Computed minimum direct gap, effective electron mass and effective hole mass of crystals of space group P3m1 that contain sulfur

Calculations with vdW-DF-C09 in SIESTA 5.4.2 supply the minimum direct gap, effective electron mass and effective hole mass of 9 crystals of space group P3m1 that contain sulfur, and the table collects the results. The structures used here were not relaxed with the same method but had been relaxed beforehand with PBE+D3(BJ). Mean atomic mass is included for comparison, but it comes from the formula and not from the calculations.

```
crystal     minimum direct gap (eV)  electron mass (mₑ)  mean atomic mass (u)  hole mass (mₑ)
In2SeS                        0.458               0.087                 85.17             0.2
Zr2SeS3                       1.001               0.617                 59.60             0.3
Sn4Se5S3                      0.796               0.304                 80.49             0.7
GeSn3Se4S4                    0.579               0.476                 72.74             0.7
TiSnS4                        0.563               0.740                 49.14             0.7
WMoSe2S2                      1.488               0.553                 83.64             0.8
WMoSe3S                       1.324               0.608                 91.46             0.9
W4Se7S                        1.194               0.490                110.02             0.9
Mo4Se7S                       1.090               0.579                 80.72             1.0
```

On the whole, the minimum direct gap and the effective hole mass rise together: where the minimum direct gap is larger, the effective hole mass is mostly larger too, with some exceptions. WMoSe2S2 and Mo4Se7S run against this tendency. WMoSe2S2 has the larger minimum direct gap (1.488 eV against 1.090 eV), while its effective hole mass of 0.8 mₑ is smaller than the 1.0 mₑ of Mo4Se7S. WMoSe2S2 stands out with a minimum direct gap of 1.488 eV, the largest in the table, while the minimum direct gap of In2SeS, at 0.458 eV, is the smallest.